### Table of maximum atomic spin moment and maximum gap near the Fermi level for point defects in crystals that contain oxygen

For 6 point defects in crystals that contain oxygen, maximum atomic spin moment and maximum gap near the Fermi level were computed at the mBJ level with VASP 6.6.1, as listed below. Geometry relaxation was done separately, with r2SCAN.

| crystal | crystal structure | defect | max. spin moment of an atom (μB) | max. gap near the Fermi level (eV) |
|---|---|---|---|---|
| CaCu2O2 | I4_1/amd | 12.5% Co | 1.940 | 1.7 |
| InBO3 | R-3c | B vacancy, cell of 39 atoms | 0.914 | 1.4 |
| Li2TaSbO6 | R3 | Ti-doped, cell of 40 atoms | 0.299 | 3.4 |
| GaCuW2O8 | P2 | 12.5% N | 0.781 | 2.1 |
| Mg2Sn3O8 | P6_3mc | Li-doped, cell of 26 atoms | 0.157 | 3.5 |
| MgWO4 | P2/c | Nb-doped, cell of 24 atoms | 0.492 | 2.3 |

The maximum atomic spin moment and the maximum gap near the Fermi level tend to move in opposite directions across the table. Compare CaCu2O2 with 12.5% Co with the B vacancy in InBO3: maximum atomic spin moment 1.940 μB and 0.914 μB, maximum gap near the Fermi level 1.7 eV and 1.4 eV. Here the larger maximum atomic spin moment comes with the larger maximum gap near the Fermi level. Of all entries, Li-doped Mg2Sn3O8 reaches the largest maximum gap near the Fermi level (3.5 eV), while the B vacancy in InBO3 has the smallest (1.4 eV).